Data on aluminium-doped crystals that contain silicon: density of states near the Fermi level, substitution energy and change in volume per atom

Calculations with r2SCAN in the unnamed code provided the density of states near the Fermi level, substitution energy and change in volume per atom for the 12 aluminium-doped crystals that contain silicon in the following table.

| crystal | crystal structure | defect | DOS within 0.4 eV of the Fermi level (states/eV per atom) | substitution energy (eV) | change in volume (%) |
|---|---|---|---|---|---|
| Zr5Si3 | P6_3/mcm | Al-doped, cell of 48 atoms | 0.5 | 1.2 | 0.5 |
| HfNi2Si2 | I4/mmm | Al-doped, cell of 25 atoms | 0.4 | 1.0 | 1.3 |
| NbSiAs | P4/nmm | Al-doped, cell of 24 atoms | 0.2 | 0.9 | −0.1 |
| ZrTiSi2 | Pmc2_1 | Al-doped, cell of 32 atoms | 0.4 | 0.8 | 0.8 |
| WMoSi4C6 | P3m1 | Al-doped, cell of 48 atoms | 0.3 | 0.3 | 0.7 |
| ZrTi3Si8 | Amm2 | Al-doped, cell of 36 atoms | 0.3 | 0.2 | 0.2 |
| Si5Sn3 | R3m | Al-doped, cell of 32 atoms | 0.1 | 0.2 | −1.2 |
| MoSi2 | I4/mmm | Al-doped, cell of 27 atoms | 0.2 | 0.1 | 0.6 |
| ZrTiSi4 | Amm2 | Al-doped, cell of 30 atoms | 0.2 | −0.1 | 0.4 |
| NiSi | Pnma | Al-doped, cell of 32 atoms | 0.3 | −0.1 | 0.4 |
| Ni2Pd2SiGe3 | Pm | Al-doped, cell of 32 atoms | 0.3 | −0.5 | 0.2 |
| WSiGe | Cm | Al-doped, cell of 45 atoms | 0.2 | −0.9 | −0.1 |

On the whole, the change in volume per atom follows the density of states near the Fermi level, with a higher density of states near the Fermi level usually accompanied by a larger change in volume per atom. This does not hold for Al-doped ZrTi3Si8 and Al-doped MoSi2. The density of states near the Fermi level of Al-doped ZrTi3Si8 is higher (0.3 states/eV per atom against 0.2 states/eV per atom), while its change in volume per atom is smaller (0.2 % against 0.6 %). Of all entries, Al-doped HfNi2Si2 has the largest change in volume per atom (1.3 %) and Al-doped Si5Sn3 the smallest (−1.2 %). For these neutral defects, the energies assume that atoms are exchanged with the pure elements.